**Calculated volume per atom and density of crystals with the Heusler structure**

Below are 6 crystals with the Heusler structure. Their volume per atom and density were computed at the PBE+D3 level with GPAW. Note on the mass column: it comes from the formula alone, not from the calculations.

```
crystal	volume per atom (Å³)	mean atomic mass (u)	density (g/cm³)
RbK2Bi	41.321	93.2	3.7
Li2InPb	20.221	84.0	6.9
Li2CdPb	19.412	83.4	7.1
LiMg2Tl	20.762	65.0	5.2
LiMg2Ga	18.183	31.3	2.9
LiMg2Zn	17.494	30.2	2.9
```

Look at the column for the volume per atom. Its largest entry, 41.321 Å³, is that of RbK2Bi. Its smallest entry, 17.494 Å³, is that of LiMg2Zn. Next we compare the volume per atom with the mean atomic mass. Crystals with a larger volume per atom mostly have a higher mean atomic mass as well. LiMg2Tl and Li2InPb run against this tendency. Although LiMg2Tl has the larger volume per atom (20.762 Å³, compared with 20.221 Å³ for Li2InPb), its mean atomic mass of 65.0 u is lower than the 84.0 u of Li2InPb. Consider only the 3 crystals that contain magnesium. Their mean volume per atom comes to 18.813 Å³. The remaining crystals give a mean of 26.985 Å³.